Table of volume per atom, formation energy and band gap for crystals that contain barium

The table below lists the volume per atom, formation energy and band gap of 12 crystals that contain barium, calculated with PBEsol in the unnamed plane-wave code.

| crystal | volume per atom (Å³) | formation energy (eV/atom) | band gap (eV) |
|---|---|---|---|
| BaSrZrTiO6 (P4_2/mmc) | 13.185 | −3.295 | 2.4 |
| Ba3HfTi2O9 (Cmm2) | 13.281 | −3.290 | 2.2 |
| BaHfTi2O7 (Imma) | 12.132 | −3.111 | 2.6 |
| Ba4Cl5F3 (Pm) | 24.699 | −3.091 | 5.1 |
| BaTi2PbO6 (I4mm) | 12.604 | −2.803 | 1.9 |
| BaSr3Te4 (Pm-3m) | 37.643 | −1.739 | 1.5 |
| Ba3ZnO (Pm-3m) | 30.965 | −1.048 | 0.0 |
| BaP (P-6m2) | 32.231 | −0.985 | 0.4 |
| Ba3Cu4PbTe8 (I4mm) | 29.080 | −0.723 | 0.0 |
| K5BaSrSb3 (I-4m2) | 41.827 | −0.599 | 0.5 |
| Ba2MgInSiGe (Cm) | 29.927 | −0.422 | 0.0 |
| KBa3 (P6_3/mmc) | 61.800 | 0.112 | 0.0 |

Crystals with a higher formation energy tend to have a smaller band gap. The trend does not hold for every pair. K5BaSrSb3 has the higher formation energy (−0.599 eV/atom against −1.048 eV/atom), yet its band gap is larger than that of Ba3ZnO (0.5 eV against 0.0 eV). BaHfTi2O7 and Ba4Cl5F3 have nearly the same formation energy, −3.111 eV/atom and −3.091 eV/atom, but clearly different band gaps: 2.6 eV and 5.1 eV.